In the table, 7 crystals of space group P6_3/mmc that contain selenium are given with their volume per atom, density, band gap and formation energy, which were obtained from PBE calculations in Quantum ESPRESSO.

\begin{tabular}{lrrrr}
\hline
crystal & volume per atom (Å³) & density (g/cm³) & band gap (eV) & formation energy (eV/atom) \\
\hline
VPbSe3 & 23.418 & 7.021 & 0.00 & -0.422 \\
AlAuSe2 & 23.662 & 6.700 & 0.88 & -0.523 \\
CuSe & 20.459 & 5.784 & 0.00 & -0.122 \\
BaVSe3 & 25.461 & 5.546 & 0.00 & -1.212 \\
BaZrSe3 & 28.974 & 5.335 & 0.00 & -1.617 \\
YMnSe3 & 25.793 & 4.903 & 0.00 & -1.078 \\
NaLiSe2 & 23.390 & 3.334 & 0.20 & -0.842 \\
\hline
\end{tabular}

When the crystals are compared by volume per atom, those with the larger values are mostly found to have a lower formation energy. This does not hold for every pair. VPbSe3 has a larger volume per atom than NaLiSe2 (23.418 Å³ against 23.390 Å³), but a higher formation energy (−0.422 eV/atom against −0.842 eV/atom). The largest volume per atom in the table is found for BaZrSe3 (28.974 Å³), the smallest for CuSe (20.459 Å³).